The table lists the elastic constant C11, elastic constant C33, band gap and Debye temperature of 9 crystals that contain aluminium, calculated with PBE in VASP 6.6.1.

| crystal | C11 (GPa) | C33 (GPa) | band gap (eV) | elastic Debye temperature (K) |
|---|---|---|---|---|
| Al2O3 (R-3) | 441 | 329 | 5.65 | 918.0 |
| AlGa2InO6 (P-3m1) | 273 | 285 | 1.97 | 531.8 |
| Al5As4P (R3m) | 133 | 141 | 1.43 | 407.0 |
| AlGaCu2O4 (P-3m1) | 249 | 486 | 1.20 | 528.2 |
| Al4SbAs3 (R3m) | 115 | 125 | 0.61 | 350.4 |
| AlGa3InSb5 (R3m) | 80 | 87 | 0.00 | 233.9 |
| Al3NiAg2 (P4/mmm) | 143 | 109 | 0.00 | 287.9 |
| TiNbAl5Co (P4/mmm) | 195 | 220 | 0.00 | 546.9 |
| Al3PN2 (P3m1) | 198 | 305 | 0.00 | 641.6 |

Debye temperature and elastic constant C33 tend to rise together in this table. An exception: TiNbAl5Co, with Debye temperature 546.9 K, has an elastic constant C33 of 220 GPa, while AlGaCu2O4, with Debye temperature 528.2 K, has 486 GPa. So TiNbAl5Co has the higher Debye temperature, but its elastic constant C33 is lower. The highest Debye temperature in the table belongs to Al2O3 (918.0 K), the lowest to AlGa3InSb5 (233.9 K).

Whether each of these crystals can be made is not shown by such calculations. Some of them exist only on paper.